## Calculated basal-plane Drude plasma energies for crystals of space group I4/mmm that contain germanium

The basal-plane Drude plasma energies shown here were calculated for 15 crystals of space group I4/mmm that contain germanium with the unnamed code at the r2SCAN level. The mean atomic mass needs no calculation, since it follows from each formula.

\begin{tabular}{lrr}
\hline
crystal & mean atomic mass (u) & basal-plane Drude plasma energy (eV) \\
\hline
TiTaGe & 100 & 4.169 \\
SrPd2Ge2 & 89 & 5.358 \\
TiMoGe & 72 & 4.233 \\
W2Ge3 & 117 & 4.896 \\
SrNi2Ge2 & 70 & 5.427 \\
LaCo2Ge2 & 80 & 2.974 \\
SrCu2Ge2 & 72 & 5.343 \\
CaAg2Ge2 & 80 & 4.936 \\
WGe2 & 110 & 2.581 \\
ZrTiGe & 71 & 4.449 \\
Cu3Ge & 66 & 7.610 \\
CaCu2Ge2 & 62 & 5.470 \\
SrAg2Ge2 & 90 & 4.860 \\
LaRu2Ge2 & 97 & 3.201 \\
CaNi2Ge2 & 61 & 5.364 \\
\hline
\end{tabular}

Most crystals with a higher mean atomic mass have a lower basal-plane Drude plasma energy, with some exceptions. The trend does not always hold. W2Ge3 has a higher mean atomic mass than LaCo2Ge2 (117 u against 80 u), yet its basal-plane Drude plasma energy is higher: 4.896 eV compared with 2.974 eV. A further case is SrPd2Ge2 against ZrTiGe. Although SrPd2Ge2 has the higher mean atomic mass (89 u versus 71 u), its basal-plane Drude plasma energy is higher, at 5.358 eV compared with 4.449 eV for ZrTiGe. Cu3Ge and WGe2 mark the two ends of the range in basal-plane Drude plasma energy, with 7.610 eV and 2.581 eV. Splitting the table by whether the crystals contain copper gives a mean basal-plane Drude plasma energy of 6.141 eV for those 3 and 4.371 eV for the others.